## Point defects in crystals that contain molybdenum: density of states near the Fermi level and outward shift of the neighbours

Below are 14 point defects in crystals that contain molybdenum with their density of states near the Fermi level and outward shift of the neighbours. The values come from PBEsol calculations in the unnamed code.

| crystal | crystal structure | defect | DOS within 0.4 eV of the Fermi level (states/eV per atom) | mean outward shift of neighbours (Å) |
|---|---|---|---|---|
| WMoC | P2_12_12 | C vacancy (next to 4 Mo and 2 W), cell of 23 atoms | 0.5 | -0.05 |
| CrMo3C2N2 | P-6m2 | N-on-C antisite, cell of 32 atoms | 0.4 | 0.00 |
| Al8NiCuMo2 | P4/mmm | Cu-on-Mo antisite (next to 8 Al and 2 Cu), cell of 24 atoms | 0.4 | -0.01 |
| CoRuMo2 | P4/mmm | Ru-on-Co antisite, cell of 32 atoms | 0.9 | 0.03 |
| TiMo8 | I4/mmm | Ti-on-Mo antisite (next to 6 Mo and 2 Ti), cell of 27 atoms | 0.6 | 0.02 |
| RhMo | R-3m | Rh-on-Mo antisite, −1% biaxial strain in the (0001) plane, cell of 32 atoms | 1.0 | -0.01 |
| ZrHf2MoPb2 | Immm | Pb-on-Hf antisite, cell of 36 atoms | 0.6 | 0.06 |
| NbWMo | P3m1 | Mo vacancy, cell of 26 atoms | 0.7 | -0.04 |
| W2MoSi5Ge | Cm | Ge-on-Si antisite (next to 1 Mo, 5 Si and 4 W), cell of 27 atoms | 0.1 | 0.02 |
| NiPtMo | Imm2 | Pt-on-Ni antisite, cell of 27 atoms | 0.7 | 0.03 |
| Pd4Mo | R-3m | Mo vacancy, cell of 34 atoms | 1.1 | -0.03 |
| V3Mo5 | Im-3m | Mo vacancy (next to 2 Mo and 6 V), cell of 31 atoms | 0.8 | -0.03 |
| HfMoN2 | P-6m2 | N vacancy (next to 2 Hf and 3 Mo), cell of 31 atoms | 0.5 | 0.07 |
| WMo4C5 | Amm2 | W-on-Mo antisite (site 1 of 2), cell of 30 atoms | 0.2 | 0.00 |

At 0.07 Å, the outward shift of the neighbours of the N vacancy in HfMoN2 is the largest in the table. That of the C vacancy in WMoC, -0.05 Å, is the smallest. The outward shift of the neighbours does not follow the density of states near the Fermi level in any evident way in these data.